The table lists the calculated distance to the site's neighbours, change in volume per atom and maximum gap near the Fermi level of 17 point defects in crystals that contain zinc. All values were obtained with r2SCAN in VASP.

| crystal | crystal structure | defect | mean distance to neighbours (Å) | change in volume (%) | max. gap near the Fermi level (eV) |
|---|---|---|---|---|---|
| Rb2ZnNiCl6 | P-3m1 | Cs-doped, cell of 30 atoms | 3.6249 | 1.2 | 2.49 |
| Zn2BeHg3S6 | Cm | 8.33% I | 2.9084 | 7.5 | 0.78 |
| MgZnSe2 | R-3m | In-doped, cell of 28 atoms | 2.7696 | 2.3 | 0.69 |
| Zn3HgTe4 | P3m1 | 8.33% Al | 2.6788 | 1.1 | 0.65 |
| ZnSnP2 | I-42d | Nb-doped, cell of 32 atoms | 2.4332 | -0.5 | 0.30 |
| ZnCd3S4 | P-43m | Li-doped, cell of 32 atoms | 2.4292 | 0.1 | 1.89 |
| Y4MgZnS8 | F-43m | 12.5% P | 2.3459 | 0.9 | 0.62 |
| ZnGeO3 | R3c | 25% Bi | 2.3094 | 9.0 | 1.55 |
| ZnS | zinc blende | 12.5% P | 2.3048 | 0.2 | 2.32 |
| ZnGeN2 | R-3m | In-doped, cell of 28 atoms | 2.2562 | 3.5 | 1.03 |
| Zn2Sn3O8 | P6_3mc | F-doped, cell of 26 atoms | 2.2354 | 1.9 | 1.65 |
| BaZn2O3 | Immm | 25% In | 2.2077 | 7.3 | 1.40 |
| Cs2MgZnF6 | Fm-3m | Cu-doped, cell of 40 atoms | 2.1208 | 0.7 | 3.53 |
| Zn2Al3GaO8 | R-3m | In-doped, cell of 28 atoms | 2.0903 | 3.9 | 3.40 |
| Zn2Co3O8 | P6_3mc | Mg-doped, cell of 26 atoms | 1.9254 | 0.2 | 0.47 |
| Mg3ZnO4 | P3m1 | Ga-doped, cell of 32 atoms | 1.9065 | 0.9 | 2.74 |
| MgZnGeO4 | C2/m | 12.5% N | 1.7700 | 1.0 | 1.61 |

Within this set, the distances to the site's neighbours and changes in volume per atom show no evident correlation. The change in volume per atom is largest for ZnGeO3 with 25% Bi (9.0 %) and smallest for Nb-doped ZnSnP2 (-0.5 %). The distance to the site's neighbours of F-doped Zn2Sn3O8 is 2.2354 Å, close to the 2.2077 Å of BaZn2O3 with 25% In, whereas the change in volume per atom is 1.9 % for F-doped Zn2Sn3O8 and 7.3 % for BaZn2O3 with 25% In. Among the crystals in the table, 3 contain germanium. Their mean change in volume per atom is 4.5 %, while that of the others is 2.0 %.